The following values of band gap, electron affinity and ionisation energy were calculated for 10 films with (10-10) faces with LDA, using VASP. Prior to these calculations, the structures were relaxed with PBEsol.

```
crystal,crystal structure,film,band gap (eV),electron affinity (eV),ionisation energy (eV)
Sc2Al3GaN6(10-10),–,"9 Å, Sc at the surface",2.095,2.043,4.137
Sc2Al3InN6(10-10),P31m,14.8 Å,2.091,2.488,4.579
MgO(10-10),wurtzite,14.3 Å,2.849,2.892,5.741
AlN(10-10),wurtzite,13.5 Å,2.737,3.213,5.950
Al5GaN6(10-10),–,"9 Å, Al at the surface",2.813,3.321,6.134
CdTe(10-10),wurtzite,7.9 Å,1.325,4.138,5.463
GaN(10-10),wurtzite,8.3 Å,1.633,4.398,6.031
HgSe(10-10),P3_121,9.8 Å,0.932,4.895,5.827
InN(10-10),wurtzite,6.1 Å,0.611,4.903,5.513
CdO(10-10),wurtzite,15.7 Å,0.152,5.845,5.997
```

Where the electron affinity is larger, the band gap is usually smaller. The tendency does not hold for Al5GaN6(10-10) and Sc2Al3InN6(10-10). The electron affinity of Al5GaN6(10-10) is larger, 3.321 eV against 2.488 eV, but its band gap, 2.813 eV, is larger than that of Sc2Al3InN6(10-10), 2.091 eV. One more deviation occurs between MgO(10-10) and Sc2Al3GaN6(10-10). Despite the larger electron affinity of MgO(10-10) (2.892 eV, compared with 2.043 eV for Sc2Al3GaN6(10-10)), its band gap is larger: 2.849 eV against 2.095 eV. Averaged over the 4 crystals that contain aluminium, the electron affinity is 2.766 eV, against 4.512 eV for the rest. The largest electron affinity in the table belongs to CdO(10-10), at 5.845 eV. The smallest electron affinity belongs to Sc2Al3GaN6(10-10), at 2.043 eV.